For 8 crystals of three elements, the table gives the bulk modulus, elastic constant C44 and estimated Vickers hardness as obtained from r2SCAN calculations carried out with the unnamed code.

```json
[
  {"crystal": "Al4PN3", "structure": "P-43m", "bulk modulus (GPa)": 162.47, "C44 (GPa)": 131.2, "estimated Vickers hardness (GPa)": 14.5},
  {"crystal": "Ga2InN3", "structure": "P6_3mc", "bulk modulus (GPa)": 170.52, "C44 (GPa)": 69.9, "estimated Vickers hardness (GPa)": 12.8},
  {"crystal": "Ga2AsP", "structure": "P-4m2", "bulk modulus (GPa)": 79.91, "C44 (GPa)": 66.0, "estimated Vickers hardness (GPa)": 7.9},
  {"crystal": "Al3As2P", "structure": "I-4m2", "bulk modulus (GPa)": 80.63, "C44 (GPa)": 60.7, "estimated Vickers hardness (GPa)": 7.1},
  {"crystal": "GeSn2C", "structure": "P-4m2", "bulk modulus (GPa)": 80.25, "C44 (GPa)": 59.0, "estimated Vickers hardness (GPa)": 7.0},
  {"crystal": "AlInP2", "structure": "I-42d", "bulk modulus (GPa)": 79.26, "C44 (GPa)": 55.8, "estimated Vickers hardness (GPa)": 6.4},
  {"crystal": "In6AsN5", "structure": "P31m", "bulk modulus (GPa)": 118.76, "C44 (GPa)": 42.1, "estimated Vickers hardness (GPa)": 7.3},
  {"crystal": "GaIn3Sb4", "structure": "P-43m", "bulk modulus (GPa)": 42.18, "C44 (GPa)": 29.9, "estimated Vickers hardness (GPa)": 3.5}
]
```

Of the crystals listed, Al4PN3 has the highest elastic constant C44, 131.2 GPa, and GaIn3Sb4 the lowest, 29.9 GPa. On the whole, the estimated Vickers hardness is higher where the elastic constant C44 is higher. The trend does not hold for GeSn2C and In6AsN5. With 59.0 GPa, GeSn2C has the higher elastic constant C44 (against 42.1 GPa for In6AsN5), but its estimated Vickers hardness is lower: 7.0 GPa against 7.3 GPa.